The following table holds results for 8 crystals of space group R-3m that contain nitrogen, namely their lattice parameter a, minimum direct gap and formation energy. These were computed with AM05 in SIESTA 5.4.2. The mean atomic mass is taken from the formula of each crystal and does not come from the calculations.

```json
[
  {"crystal": "MgSiN2", "mean atomic mass (u)": 20.1, "a (Å)": 2.844, "minimum direct gap (eV)": 5.028, "formation energy (eV/atom)": -1.1787},
  {"crystal": "Al4InN5", "mean atomic mass (u)": 29.3, "a (Å)": 2.955, "minimum direct gap (eV)": 3.219, "formation energy (eV/atom)": -1.0243},
  {"crystal": "ScAlN2", "mean atomic mass (u)": 25.0, "a (Å)": 3.038, "minimum direct gap (eV)": 2.510, "formation energy (eV/atom)": -1.7791},
  {"crystal": "Y2Al3N5", "mean atomic mass (u)": 32.9, "a (Å)": 3.136, "minimum direct gap (eV)": 1.502, "formation energy (eV/atom)": -1.4064},
  {"crystal": "YAlN2", "mean atomic mass (u)": 36.0, "a (Å)": 3.205, "minimum direct gap (eV)": 2.006, "formation energy (eV/atom)": -1.5045},
  {"crystal": "Y2Ga3N5", "mean atomic mass (u)": 45.7, "a (Å)": 3.232, "minimum direct gap (eV)": 1.608, "formation energy (eV/atom)": -0.8276},
  {"crystal": "Y2In3N5", "mean atomic mass (u)": 59.2, "a (Å)": 3.401, "minimum direct gap (eV)": 1.215, "formation energy (eV/atom)": -0.7481},
  {"crystal": "CdCN2", "mean atomic mass (u)": 38.1, "a (Å)": 3.547, "minimum direct gap (eV)": 2.595, "formation energy (eV/atom)": -0.0038}
]
```

- The largest lattice parameter a in the table belongs to CdCN2 (3.547 Å), and the smallest to MgSiN2 (2.844 Å).
- The lattice parameter a mostly follows the mean atomic mass, so that a higher mean atomic mass tends to come with a larger lattice parameter a.
- This does not hold for Al4InN5 and ScAlN2. Although Al4InN5 has the higher mean atomic mass of the two (29.3 u against 25.0 u), its lattice parameter a is smaller, at 2.955 Å against 3.038 Å.
- The series Y2Al3N5 3.136 Å, Y2Ga3N5 3.232 Å, Y2In3N5 3.401 Å differs only in one element, taken further down the same group each time. Along it, the lattice parameter a increases at every step.